### Defect formation energy, outward shift of the neighbours and maximum shift of a host atom of point defects in crystals that contain carbon

For 14 point defects in crystals that contain carbon, defect formation energy, outward shift of the neighbours and maximum shift of a host atom were calculated with PET-MAD-S 1.6 in UPET and are tabulated below.

| crystal | crystal structure | defect | defect formation energy (eV) | mean outward shift of neighbours (Å) | max. shift of a host atom (Å) |
|---|---|---|---|---|---|
| TaMoC2 | P-6m2 | Mo vacancy, cell of 35 atoms | 5.686 | 0.204 | 0.3 |
| Nb2InC | P6_3/mmc | C-on-In antisite, cell of 32 atoms | 3.447 | -0.018 | 0.1 |
| Ti2InC | P6_3/mmc | Ti vacancy, cell of 31 atoms | 4.567 | 0.084 | 0.1 |
| V2AlC | P6_3/mmc | Al vacancy, cell of 31 atoms | 3.120 | -0.012 | 0.0 |
| Zr2CN | R-3m | N vacancy, cell of 27 atoms | 3.455 | 0.066 | 0.1 |
| Si2GeC | R3m | C vacancy, cell of 27 atoms | -0.617 | -0.252 | 1.5 |
| Ge7C | P-3m1 | Ge vacancy (site 5 of 7), cell of 47 atoms | 1.959 | -0.415 | 0.5 |
| TaNbVC3 | P3m1 | V vacancy, cell of 23 atoms | 4.490 | 0.032 | 0.1 |
| Si3C | P-4m2 | Si vacancy (next to 4 Si), cell of 31 atoms | -1.058 | -0.239 | 0.4 |
| Si3GeSn2C4 | Cm | Ge-on-Sn antisite (next to 3 C and 1 Ge), cell of 30 atoms | -0.321 | -0.095 | 0.1 |
| TiSi2C3 | P3m1 | Si vacancy (site 2 of 4), cell of 47 atoms | 7.330 | 0.291 | 0.3 |
| Nb3MoCN2 | I4mm | Nb vacancy (5-fold site), cell of 34 atoms | 2.237 | -0.004 | 0.2 |
| Si2Ge5C | P3m1 | C vacancy, cell of 31 atoms | -0.351 | -1.013 | 1.0 |
| Ti4C3N | R-3m | C-on-N antisite, cell of 32 atoms | 2.042 | -0.008 | 0.0 |

- The defect formation energy is highest for the Si vacancy in TiSi2C3, at 7.330 eV, and lowest for the Si vacancy in Si3C, at -1.058 eV.
- Outward shift of the neighbours and defect formation energy tend to increase together across the table.
- One departure: the Si vacancy in Si3C exceeds the Ge vacancy in Ge7C in outward shift of the neighbours (-0.239 Å against -0.415 Å), while its defect formation energy of -1.058 eV is lower than the 1.959 eV of the Ge vacancy in Ge7C.
- A mean defect formation energy of 0.168 eV holds for the 4 crystals that contain germanium, compared with 3.532 eV for the others.

All defects are neutral. Their energies are for atom exchange with the pure elements.